# A comparison of lattice parameter a and formation energy across crystals of space group P-3m1 that contain silicon

Here we consider 6 crystals of space group P-3m1 that contain silicon and report their lattice parameter a and formation energy, which were calculated at the PBEsol level with CP2K.

| crystal | a (Å) | formation energy (eV/atom) |
|---|---|---|
| Co2PdSi6 | 3.7835 | −0.4410 |
| BaCaSi4 | 3.9845 | −0.4113 |
| Co2NiSi6 | 3.7810 | −0.5026 |
| Co2IrSi6 | 3.8310 | −0.4745 |
| BaSrSi4 | 4.0255 | −0.4126 |
| Co2RuSi6 | 3.7858 | −0.4173 |

- Among these crystals, BaSrSi4 has the largest lattice parameter a, at 4.0255 Å, while Co2NiSi6 has the smallest, at 3.7810 Å.
- A larger lattice parameter a generally goes along with a higher formation energy in this set.
- An example of an exception is provided by Co2IrSi6 and Co2PdSi6. The lattice parameter a is larger for Co2IrSi6 (3.8310 Å) than for Co2PdSi6 (3.7835 Å), but the formation energy is lower for Co2IrSi6, at −0.4745 eV/atom against −0.4410 eV/atom.